# Crystals that contain silicon: calculated minimum direct gap and effective electron mass

The table below lists the minimum direct gap and effective electron mass of 9 crystals that contain silicon, calculated with PW91 in VASP. Prior to these calculations, the geometries were relaxed with PBEsol. Calculations of this kind do not establish whether all of these crystals can be made, and some of them exist only on paper.

```
crystal	structure	minimum direct gap (eV)	electron mass (mₑ)
Sr2Ca2SiGe	Pmn2_1	0.413	0.202
Si3GeC2	C222_1	0.325	0.235
Zn4SiS6	Cc	1.711	0.245
MgZnSi2O6	R3	4.826	0.390
Y2HfSiO7	Cm	4.896	0.486
Ti2Pt2SiGe	R3m	1.188	0.538
SiO2	C2/c	5.758	0.550
Si2CO6	C222	6.186	0.551
SnSiO4	C2/m	2.749	0.568
```

Of all entries, SnSiO4 shows the largest effective electron mass, 0.568 mₑ, and Sr2Ca2SiGe the smallest, 0.202 mₑ. There is a tendency for the effective electron mass to increase along with the minimum direct gap: crystals with a larger minimum direct gap mostly have a larger effective electron mass.

Not all crystals follow this pattern. The minimum direct gap is larger for MgZnSi2O6 (4.826 eV) than for Ti2Pt2SiGe (1.188 eV), whereas the effective electron mass of MgZnSi2O6 (0.390 mₑ) is smaller than that of Ti2Pt2SiGe (0.538 mₑ). The 5 crystals that contain oxygen have a mean effective electron mass of 0.509 mₑ, compared with 0.305 mₑ for the remainder.